Maximum zone-centre phonon frequency without LO shift and formation energy calculated for crystals that contain indium

Listed here are 18 crystals that contain indium together with their maximum zone-centre phonon frequency without LO shift and formation energy, which were obtained from SevenNet-0 calculations in SevenNet 0.13.0. The column of mean atomic masses is derived from the formulas rather than computed.

| crystal | structure | max. phonon at Γ, no LO shift (cm⁻¹) | formation energy (eV/atom) | mean atomic mass (u) |
|---|---|---|---|---|
| Ca2InAgO4 | P4/mmm | 787.1 | -1.693 | 45.86 |
| AlInCu2O4 | R-3m | 740.9 | -1.542 | 41.61 |
| LaYIn2O6 | P4/mmm | 734.4 | -2.088 | 55.35 |
| AlGaIn2O6 | P-6m2 | 669.3 | -2.028 | 42.23 |
| ScAlIn2N4 | P3m1 | 658.5 | -0.670 | 44.70 |
| InCu3O2 | Cmce | 633.9 | -0.510 | 56.24 |
| ScInO3 | P6_3/mmc | 598.8 | -2.550 | 41.55 |
| Sc6GaInN8 | C2/m | 587.5 | -1.458 | 35.40 |
| ScInO3 | P3m1 | 551.6 | -2.468 | 41.55 |
| InAgIr4O8 | F-43m | 523.1 | -0.559 | 79.97 |
| AlIn4BiP4 | Cm | 396.9 | -0.188 | 81.91 |
| GaInTeS | Fmmm | 297.0 | -0.267 | 86.05 |
| AlGa3In2Sb6 | P3m1 | 277.0 | -0.128 | 99.70 |
| In2Co3Bi2 | C2/m | 191.1 | 0.072 | 117.77 |
| Ca3In2Bi4 | Pnnm | 130.3 | -0.565 | 131.75 |
| InAuSb | P4/nmm | 109.1 | -0.119 | 144.52 |
| GaInSb2 | P4/mmm | 95.2 | 0.069 | 107.02 |
| InBi2 | P6/mmm | 57.0 | 0.013 | 177.59 |

With 787.1 cm⁻¹, Ca2InAgO4 shows the highest maximum zone-centre phonon frequency without LO shift in the table, while the lowest maximum zone-centre phonon frequency without LO shift, 57.0 cm⁻¹, belongs to InBi2. In most cases, a higher maximum zone-centre phonon frequency without LO shift goes together with a lower mean atomic mass. Compared with Sc6GaInN8, Ca2InAgO4 has a higher maximum zone-centre phonon frequency without LO shift (787.1 cm⁻¹ vs. 587.5 cm⁻¹) and still a higher mean atomic mass (45.86 u vs. 35.40 u), contrary to the trend. The 8 crystals that contain oxygen have a mean maximum zone-centre phonon frequency without LO shift of 654.9 cm⁻¹, compared with 280.0 cm⁻¹ for the rest.